Crystals of space group Immm, with computed mean nearest-neighbour distance and Fermi velocity

The table below lists the mean nearest-neighbour distance and Fermi velocity of 10 crystals of space group Immm, as calculated with PBEsol in VASP 6.6.1.

| crystal | mean nearest-neighbour distance (Å) | mean Fermi velocity (×10⁵ m/s) |
|---|---|---|
| InSb | 3.01 | 12.4 |
| InCd3 | 2.93 | 12.5 |
| In2Pd | 2.85 | 11.3 |
| Pt2Mo | 2.72 | 5.4 |
| Ni2Au | 2.52 | 2.2 |
| TiVSi2 | 2.52 | 4.1 |
| Fe3Pd | 2.46 | 3.3 |
| CrNi2 | 2.44 | 2.8 |
| AlCoCu2 | 2.43 | 3.4 |
| Fe3Co | 2.42 | 3.9 |

The mean nearest-neighbour distance ranges from 2.42 Å for Fe3Co to 3.01 Å for InSb. Crystals with a larger mean nearest-neighbour distance are generally found to have a higher Fermi velocity as well, although the trend is not followed in every case. If Ni2Au is compared with Fe3Co, the tendency is seen to be reversed. The mean nearest-neighbour distance of Ni2Au (2.52 Å) is larger than that of Fe3Co (2.42 Å), whereas its Fermi velocity (2.2 ×10⁵ m/s) is lower than that of Fe3Co (3.9 ×10⁵ m/s).